Worked example: formation energy, band gap, mean nearest-neighbour distance and density of crystals that contain sulfur

This exercise uses 13 crystals that contain sulfur. Their formation energy, band gap, mean nearest-neighbour distance and density come from calculations with r2SCAN+D3(BJ) in the unnamed plane-wave code.

| crystal | formation energy (eV/atom) | band gap (eV) | mean nearest-neighbour distance (Å) | density (g/cm³) |
|---|---|---|---|---|
| ScNbS4 (I-4) | −1.326 | 2.007 | 2.31 | 2.7 |
| GeSeS (C2/m) | −0.254 | 0.246 | 2.46 | 4.7 |
| GaAg2BS4 (I-4) | −0.544 | 2.188 | 2.13 | 4.8 |
| H2C7S6 (P-1) | 0.229 | 1.177 | 1.44 | 2.0 |
| BaTiS4 (C2/c) | −1.603 | 1.579 | 2.32 | 3.2 |
| Pt2TeS3 (P-3m1) | −0.468 | 0.277 | 2.44 | 8.1 |
| LiH3CS3 (Pna2_1) | −0.301 | 2.722 | 1.50 | 1.4 |
| C4S3F4 (P-1) | −0.527 | 2.403 | 1.49 | 2.1 |
| ZnS (R3m) | −1.030 | 2.804 | 2.32 | 4.2 |
| Ti2TeSe2S (P3m1) | −1.119 | 0.000 | 2.56 | 5.0 |
| NbWSeS3 (Cm) | −1.046 | 0.000 | 2.44 | 6.4 |
| LaSO (Cmce) | −2.981 | 1.836 | 2.29 | 5.4 |
| AlGa2Au3Se3S3 (Cm) | −0.382 | 0.000 | 2.38 | 6.8 |

There is a trend. A higher density tends to go with a larger mean nearest-neighbour distance. GaAg2BS4 has a higher density than BaTiS4 (4.8 g/cm³ against 3.2 g/cm³). Yet its mean nearest-neighbour distance is smaller: 2.13 Å against 2.32 Å. Of all the crystals, Pt2TeS3 has the highest density. It is 8.1 g/cm³. At the other end stands LiH3CS3, with 1.4 g/cm³. The mean density is 1.8 g/cm³ for the 3 crystals that contain carbon. For the others it is 5.1 g/cm³.